Band gap and effective electron mass across a set of crystals that contain scandium

Each row of the table is one of 11 crystals that contain scandium, and the columns give the band gap and effective electron mass. These numbers were not measured but calculated, with LDA in SIESTA. The atomic positions and cell shapes come from an earlier relaxation with PBE.

```
crystal	band gap (eV)	electron mass (mₑ)
ScAl3N4 (P3m1)	2.9	0.953
Sc2GaN3 (P3m1)	2.0	0.254
ScGa2InO6 (Cm)	1.8	0.254
ScAlGa2In4N8 (C2)	1.2	0.163
Sc2AlIn3N6 (Cm)	1.1	0.157
YSc2Al3N6 (Cm)	0.9	0.514
Sc2AlGaN4 (Cm)	0.9	0.400
ScAlGa2As4 (Pc)	0.6	0.061
ScAlGa2As4 (Pm)	0.5	0.049
YSc2Al2N5 (Immm)	0.4	0.324
YSc2AlN4 (Cm)	0.3	0.260
```

It is natural to ask whether the effective electron mass and the band gap are linked. For the crystals in this table, there is no clear sign that they are. The effective electron mass spans a range from 0.049 mₑ for ScAlGa2As4 (Pm) up to 0.953 mₑ for ScAl3N4. These are the smallest and largest values in the table. Measured band gaps are usually larger than those calculated with LDA.